Bulk modulus, transverse speed of sound and maximum zone-centre phonon frequency without LO shift for a set of crystals that contain molybdenum

The table lists the bulk modulus, transverse speed of sound and maximum zone-centre phonon frequency without LO shift of 7 crystals that contain molybdenum, calculated with PET-OMat-S+D3(BJ) in UPET 0.3.1.

| crystal | structure | bulk modulus (GPa) | transverse speed of sound (km/s) | max. phonon at Γ, no LO shift (cm⁻¹) |
|---|---|---|---|---|
| BeMoO4 | F-43m | 80 | 3.44 | 999 |
| WMoSi4 | P2 | 226 | 4.21 | 447 |
| Al6MoO12 | R-3 | 224 | 5.13 | 832 |
| WMo2Si6 | C222 | 223 | 4.40 | 437 |
| NaLaMgMoO6 | F-43m | 145 | 2.88 | 852 |
| CdMoSiO6 | P312 | 136 | 3.28 | 761 |
| V2WMoO10 | P-4 | 22 | 2.68 | 964 |

Of all entries, Al6MoO12 has the highest transverse speed of sound (5.13 km/s) and V2WMoO10 the lowest (2.68 km/s). As a rule, where the bulk modulus is higher, the transverse speed of sound is higher too. Exceptions exist. For NaLaMgMoO6, the bulk modulus is 145 GPa and the transverse speed of sound 2.88 km/s, for BeMoO4 they are 80 GPa and 3.44 km/s, so the bulk modulus of NaLaMgMoO6 is higher while its transverse speed of sound is lower.